# Table of volume per atom and density for crystals of space group I-4m2

I calculated the volume per atom and density of 10 crystals of space group I-4m2 with PBE in VASP, and the table below lists the results. The mean atomic mass is not a result of the calculations. It follows from the formula. PBE usually gives volumes slightly larger than measured, so these densities are likely a bit too low.

| crystal | mean atomic mass (u) | volume per atom (Å³) | density (g/cm³) |
|---|---|---|---|
| Ga8H | 62.09 | 17.5 | 5.88 |
| Ga3Sb2As | 87.94 | 27.9 | 5.22 |
| Ga2BAs3 | 62.50 | 20.2 | 5.14 |
| ZrAl3B3N | 27.33 | 17.7 | 2.57 |
| B3As2N | 32.71 | 11.1 | 4.89 |
| CuI | 95.22 | 28.1 | 5.63 |
| Ca2Se | 53.04 | 39.8 | 2.21 |
| AlB2N3 | 15.10 | 7.4 | 3.39 |
| Al2B3P5 | 24.13 | 15.1 | 2.65 |
| Ga3SbAs2 | 80.13 | 25.9 | 5.14 |

Ca2Se has the largest volume per atom in the table (39.8 Å³), and AlB2N3 has the smallest volume per atom (7.4 Å³). On the whole the volume per atom goes up with the mean atomic mass, with some exceptions.

Ga3SbAs2 and Ca2Se do not fit the trend: mean atomic mass 80.13 u against 53.04 u, yet volume per atom 25.9 Å³ against 39.8 Å³, so the volume per atom of Ga3SbAs2 is smaller. Averaged over the 5 crystals that contain boron, the volume per atom is 14.3 Å³. For the rest it is 27.8 Å³.